Band gap and ionisation energy across sheets that contain selenium

This brief covers 14 sheets that contain selenium. Their band gap and ionisation energy, as listed in the table, were calculated with LDA in SIESTA.

```
crystal                                 form  band gap (eV)  ionisation energy (eV)
In3Se2S                         single layer           1.83                    6.23
Y2Se3                               2 layers           1.75                    6.72
PbSe                            single layer           1.22                    4.62
Sb4Te5Se                            2 layers           0.31                    4.99
PbSeO3                              2 layers           2.99                    6.03
WMoSe4                              2 layers           1.20                    5.43
PtSe2          parallel, Se over a deeper Se           0.22                    5.15
In4Te2SeS                           2 layers           0.92                    5.48
Ga3Se2S                         single layer           2.34                    6.04
Mo2SeS3                             2 layers           1.25                    5.93
WMoSe2S2                        single layer           1.74                    5.75
Ga2SeS                          single layer           2.40                    6.07
Ge2SeS                          single layer           1.06                    4.62
Ti2Tl2AsPSe10                   single layer           0.82                    5.87
```

In general, the ionisation energy is higher where the band gap is larger, although the trend is not strict. The tendency does not hold for PbSe and Ti2Tl2AsPSe10. Although PbSe has a larger band gap (1.22 eV, against 0.82 eV for Ti2Tl2AsPSe10), its ionisation energy of 4.62 eV is lower than the 5.87 eV of Ti2Tl2AsPSe10. PbSeO3 and Y2Se3 also do not follow the trend. The band gap is larger for PbSeO3 (2.99 eV) than for Y2Se3 (1.75 eV), while the ionisation energy of PbSeO3 (6.03 eV) is lower than that of Y2Se3 (6.72 eV).